### Density and volume per atom for a set of crystals that contain lithium

We ran PBEsol+D3(BJ) calculations in GPAW for 10 crystals that contain lithium and report their density and volume per atom in the following table. The mean atomic mass is not a result of the calculations. It follows directly from the formula.

```
crystal               density (g/cm³)  volume per atom (Å³)  mean atomic mass (u)
LiC (I4_1/acd)                  1.408                  11.2                     9
LiHF2 (R-3m)                    2.265                   8.4                    11
Na3Li5O4 (P-43m)                2.271                  10.2                    14
Li6NCl3 (P-3m1)                 2.002                  13.4                    16
Li2MgGeO4 (C2/m)                4.207                   8.6                    22
KLiSnN2 (P-4m2)                 3.901                  16.4                    39
Ba2LiBrO6 (Fm-3m)               5.987                  12.7                    46
Li2Ga2TeSe3 (C2)                4.547                  23.6                    65
Li2AuGe (F-43m)                 8.444                  13.9                    71
LiTlC (half-Heusler)            9.182                  13.5                    74
```

As a rule, the mean atomic mass tends to be higher where the volume per atom is larger. Compare LiC and Li2MgGeO4: LiC has a larger volume per atom, 11.2 Å³ against 8.6 Å³, and still its mean atomic mass of 9 u is lower than the 22 u of Li2MgGeO4. KLiSnN2 and LiTlC are another exception. KLiSnN2 has the larger volume per atom (16.4 Å³ against 13.5 Å³), yet its mean atomic mass is lower than that of LiTlC (39 u against 74 u).